**The elastic constant C44, maximum zone-centre phonon frequency without LO shift, Poisson's ratio and bulk modulus of crystals that contain oxygen**

Here we collect the elastic constant C44, maximum zone-centre phonon frequency without LO shift, Poisson's ratio and bulk modulus of 16 crystals that contain oxygen. Every value was calculated with PBEsol, using ABINIT 10.8.3.

```
crystal	C44 (GPa)	max. phonon at Γ, no LO shift (cm⁻¹)	Poisson's ratio	bulk modulus (GPa)
PbZrO3 (cubic perovskite)	64	551.22	0.293	169.74
HfO2 (P4_2/nmc)	32	680.17	0.331	209.50
Ta2PbO6 (P-31m)	38	750.48	0.312	104.71
AlInO3 (R-3c)	95	703.33	0.321	196.23
Li2MoGeO6 (R-3)	113	859.70	0.225	161.11
CaZn3O4 (P-43m)	41	511.51	0.394	124.87
SrTiO3 (cubic perovskite)	115	534.97	0.238	186.42
PbTiO3 (cubic perovskite)	100	485.39	0.278	188.84
Sc2Ti2O7 (Fd-3m)	84	815.64	0.288	206.58
AlGaIn2O6 (P-6m2)	102	720.02	0.310	190.84
Ba2ZrPbO6 (P4/mmm)	72	692.03	0.255	140.53
TiSiO4 (F-43m)	34	1071.78	0.395	116.36
CdMoSiO6 (P312)	37	785.53	0.331	140.09
SnSiO4 (F-43m)	35	1082.80	0.405	109.58
SrSnO3 (cubic perovskite)	82	693.87	0.250	156.05
BaSnO3 (cubic perovskite)	94	611.46	0.234	149.54
```

A higher Poisson's ratio mostly goes with a lower elastic constant C44 in this table, although the trend is not strict. Not all crystals follow this pattern. The Poisson's ratio is higher for AlGaIn2O6 (0.310) than for SrSnO3 (0.250), whereas the elastic constant C44 of AlGaIn2O6 (102 GPa) is higher than that of SrSnO3 (82 GPa).

AlInO3 is a further exception. Its Poisson's ratio is higher than that of Ba2ZrPbO6 (0.321 against 0.255), yet its elastic constant C44 is higher than that of Ba2ZrPbO6 (95 GPa against 72 GPa). With Poisson's ratio values of 0.312 and 0.310, Ta2PbO6 and AlGaIn2O6 are hard to tell apart, but their elastic constant C44 of 38 GPa and 102 GPa sets them clearly apart.